This table gives the substitution energy and maximum gap near the Fermi level of 6 point defects in crystals that contain gallium. The figures were calculated, using LDA within Quantum ESPRESSO 7.5.

| crystal | crystal structure | defect | substitution energy (eV) | max. gap near the Fermi level (eV) |
|---|---|---|---|---|
| AlGaB2N4 | P3m1 | O-doped, cell of 32 atoms | -0.5 | 1.982 |
| Ga3InO6 | R3 | Si-doped, cell of 40 atoms | -0.5 | 2.244 |
| Ga4AsP3 | P-4m2 | Zn-doped, cell of 32 atoms | 0.7 | 1.082 |
| Mg2AlGa3O8 | Imm2 | Ge-doped, cell of 28 atoms | 2.5 | 2.595 |
| GaAlN2 | P-4m2 | C-doped, cell of 32 atoms | 4.9 | 2.559 |
| Ga3AlN4 | P3m1 | Si-doped, cell of 32 atoms | 7.9 | 0.214 |

For the maximum gap near the Fermi level, the extremes are Ge-doped Mg2AlGa3O8 (2.595 eV) and Si-doped Ga3AlN4 (0.214 eV), the former being the largest and the latter the smallest. Knowing the substitution energy of a crystal here tells us little about its maximum gap near the Fermi level.